# Summary of calculated transverse speed of sound, elastic constant C12 and Poisson's ratio in crystals that contain platinum

We calculated the transverse speed of sound, elastic constant C12 and Poisson's ratio of 9 crystals that contain platinum with PBEsol, using the unnamed code, and collect the results here. The column with the mean atomic mass needs no calculation, since it follows from the formula.

<table>
<tr><th>crystal</th><th>transverse speed of sound (km/s)</th><th>C12 (GPa)</th><th>Poisson's ratio</th><th>mean atomic mass (u)</th></tr>
<tr><td>PtIr3 (Cu3Au type)</td><td>2.924</td><td>259.92</td><td>0.27</td><td>192.94</td></tr>
<tr><td>Ta2Pt (I4/mcm)</td><td>2.486</td><td>220.83</td><td>0.31</td><td>185.66</td></tr>
<tr><td>PtTe2 (CdI2 type)</td><td>1.959</td><td>54.56</td><td>0.25</td><td>150.09</td></tr>
<tr><td>PtSe (P4_2/mmc)</td><td>1.472</td><td>56.20</td><td>0.41</td><td>137.03</td></tr>
<tr><td>Mg2TaPt3 (P4/mmm)</td><td>2.409</td><td>77.85</td><td>0.28</td><td>135.80</td></tr>
<tr><td>Pt2WMo5 (P-4m2)</td><td>2.632</td><td>172.72</td><td>0.35</td><td>131.72</td></tr>
<tr><td>CdPtTeSe (P4/mmm)</td><td>1.827</td><td>115.24</td><td>0.35</td><td>128.52</td></tr>
<tr><td>Cu2AgPt (P4mm)</td><td>1.947</td><td>124.49</td><td>0.37</td><td>107.51</td></tr>
<tr><td>Al2NiPt (I4/mmm)</td><td>2.232</td><td>94.86</td><td>0.38</td><td>76.93</td></tr>
</table>

The elastic constant C12 spans from 54.56 GPa for PtTe2 to 259.92 GPa for PtIr3. Crystals with a higher elastic constant C12 mostly have a higher transverse speed of sound as well, though the trend is not strict. The trend does not hold for Cu2AgPt and Mg2TaPt3. With 124.49 GPa against 77.85 GPa, Cu2AgPt has the higher elastic constant C12, and still its transverse speed of sound, at 1.947 km/s, is lower than that of Mg2TaPt3, at 2.409 km/s.